Density of states near the Fermi level and work function of films with (11-20) faces that contain carbon

I used CP2K with PBEsol to calculate the density of states near the Fermi level and work function of 13 films with (11-20) faces that contain carbon, and the table lists the results. Before these calculations, I relaxed the crystal structures with PBE.

```
crystal,crystal structure,film,DOS within 0.2 eV of the Fermi level (states/eV per atom),work function (eV)
HfNbAlC(11-20),P-3m1,8.0 Å,0.7,3.44
Nb2C(11-20),CdI2 type,7.8 Å,0.6,3.51
HfTiCN(11-20),R3m,4.7 Å,0.3,3.59
GePb3C2(11-20),P3m1,6.0 Å,0.2,3.63
Hf4C3N(11-20),R-3m,4.9 Å,0.5,3.66
TiNbInC(11-20),P-6m2,7.9 Å,0.6,3.67
TiWC(11-20),P3m1,4.5 Å,0.8,3.72
Ta6C2N(11-20),P312,10.8 Å,0.6,3.73
HfNb2VC4(11-20),R3m,4.7 Å,0.6,4.05
HfVWC3(11-20),P3m1,9.4 Å,0.3,4.16
TaNbC2(11-20),R-3m,4.7 Å,0.6,4.35
VWCN(11-20),R3m,9.1 Å,0.6,4.63
WSiC2(11-20),R3m,9.3 Å,0.4,4.79
```

At 4.79 eV, the work function of WSiC2(11-20) is the largest in the set. The smallest work function belongs to HfNbAlC(11-20), with 3.44 eV. No clear trend links the densities of states near the Fermi level in the table to the work functions.